Computed formation energy, volume per atom and density across crystals of space group Cm

We calculated the formation energy, volume per atom and density for 14 crystals of space group Cm using PBEsol in the unnamed plane-wave code, and the results are gathered in the table. The mean atomic mass column is derived from the formula and is not a computed property.

```
crystal      formation energy (eV/atom)  mean atomic mass (u)  volume per atom (Å³)  density (g/cm³)
Hf2WMoO10                       -2.5831                 56.91                13.515              7.0
WGeO5                           -1.8237                 48.07                11.606              6.9
Sc2AlIn2N5                      -0.9283                 41.66                11.180              6.2
ZnCd3Hg2O6                      -0.8702                 74.98                14.165              8.8
ZrTi3Si8                        -0.6739                 38.29                14.566              4.4
ZnCd3Te2SeS                     -0.4772                 96.11                28.509              5.6
LiTaNbAgTe6                     -0.3981                115.43                24.643              7.8
Ni4SiGe3                        -0.3855                 60.09                12.843              7.8
Al4SbAs2P                       -0.3580                 51.31                23.657              3.6
Ga6SbAs2P3                      -0.2892                 65.24                22.210              4.9
Ga4SbAs3                        -0.2345                 78.18                24.058              5.4
Al7Sb4As3                       -0.2330                 64.33                26.287              4.1
Sn2Bi2Te5                       -0.2005                143.71                33.613              7.1
AlGaIn3Sb5                      -0.0851                105.00                32.192              5.4
```

Crystals with a larger volume per atom tend to have a higher formation energy as well, though the trend has exceptions. ZnCd3Te2SeS runs against this trend. Its volume per atom is larger than that of Ga6SbAs2P3 (28.509 Å³ against 22.210 Å³), yet its formation energy is lower (-0.4772 eV/atom against -0.2892 eV/atom). Averaged over the 3 crystals that contain oxygen, the formation energy is -1.7590 eV/atom, compared with -0.3876 eV/atom for the rest.